We calculated the change in volume per atom and substitution energy of 14 point defects in crystals that contain tantalum. The calculations used PET-OMAD-S and were run in UPET 0.3.1.

\begin{tabular}{lrrrr}
\hline
crystal & crystal structure & defect & change in volume (\%) & substitution energy (eV) \\
\hline
ScTaO4 & Pnc2 & La-doped, cell of 24 atoms & 5.4 & 3.044 \\
TaNbN & P3m1 & Se-doped, cell of 27 atoms & 4.4 & 4.580 \\
TaNbW2C4 & P3m1 & Bi-doped, cell of 32 atoms & 2.8 & 7.548 \\
TaNb2Ru2W & P4mm & Bi-doped, cell of 24 atoms & 1.4 & 2.859 \\
Ti3TaSi4 & Pmmm & Zr-doped, cell of 32 atoms & 1.4 & 0.135 \\
Ta3NbC4 & Cmmm & Sn-doped, cell of 32 atoms & 1.1 & 5.266 \\
TiTaSi2 & P-6m2 & Hf-doped, cell of 36 atoms & 0.6 & -0.065 \\
TaNbC2 & P3m1 & Zr-doped, cell of 48 atoms & 0.5 & -0.787 \\
TiTa2Si2 & P4/mbm & Ge-doped, cell of 30 atoms & 0.4 & 0.620 \\
Ta6GeSn & Pm-3 & As-doped, cell of 32 atoms & -0.1 & 0.027 \\
Zr2TaSiC4 & P3m1 & P-doped, cell of 32 atoms & -0.3 & 1.142 \\
Ta2WMoC4 & Amm2 & N-doped, cell of 24 atoms & -0.5 & -1.899 \\
TaNb2SiC4 & P3m1 & N-doped, cell of 32 atoms & -0.6 & -2.147 \\
Ta2Nb4C3 & Cm & Mo-doped, cell of 27 atoms & -0.7 & 0.521 \\
\hline
\end{tabular}

Crystals with a higher substitution energy mostly have a larger change in volume per atom as well. P-doped Zr2TaSiC4 and Hf-doped TiTaSi2 go against this. P-doped Zr2TaSiC4 has a higher substitution energy (1.142 eV against -0.065 eV), yet its change in volume per atom is smaller (-0.3 % against 0.6 %). Mo-doped Ta2Nb4C3 and Zr-doped TaNbC2 form one more exception. The substitution energy is higher for Mo-doped Ta2Nb4C3 (0.521 eV) than for Zr-doped TaNbC2 (-0.787 eV). The change in volume per atom, however, is smaller for Mo-doped Ta2Nb4C3. It is -0.7 %, compared with 0.5 % for Zr-doped TaNbC2. Bi-doped TaNbW2C4 has the highest substitution energy in the table, 7.548 eV. N-doped TaNb2SiC4 has the lowest, -2.147 eV. The defect energies are for neutral defects. Atoms are exchanged with the pure elements.